Minimum optical phonon frequency and density of crystals that contain lead

The table below lists the minimum optical phonon frequency and density of 10 crystals that contain lead, all calculated with PBE in Quantum ESPRESSO.

\begin{tabular}{lrrr}
\hline
crystal & structure & min. optical phonon at Γ (cm⁻¹) & density (g/cm³) \\
\hline
SnPbO3 & Amm2 & -53.0 & 8.6 \\
Ge2PbS3 & P-3m1 & -102.5 & 5.6 \\
HgPbS2 & P3m1 & 15.1 & 6.2 \\
MgPb2SeS2 & Immm & 38.0 & 6.5 \\
BaPbP & P-6m2 & 58.7 & 6.4 \\
PbSb2O6 & P-31m & 67.4 & 6.6 \\
GePbI4 & C2/m & -82.9 & 5.6 \\
Ca2TiPbO6 & Fm-3m & -234.0 & 5.4 \\
MgCdPb2O4 & Pm & 46.6 & 6.5 \\
BaCa2PbS & P4/mmm & -55.1 & 4.3 \\
\hline
\end{tabular}

The highest density in the table belongs to SnPbO3 (8.6 g/cm³), the lowest to BaCa2PbS (4.3 g/cm³). A higher density mostly goes together with a higher minimum optical phonon frequency in this table, although some crystals depart from this. Exceptions exist, and SnPbO3 and BaPbP provide one. Although SnPbO3 has the higher density of the two, 8.6 g/cm³ against 6.4 g/cm³, its minimum optical phonon frequency of -53.0 cm⁻¹ is lower than that of BaPbP, 58.7 cm⁻¹. Calculations with PBE usually give slightly larger volumes than measurement, and therefore slightly lower densities. In the table, a negative frequency denotes an imaginary one. Its presence tells us that the structure is not stable in the form considered here.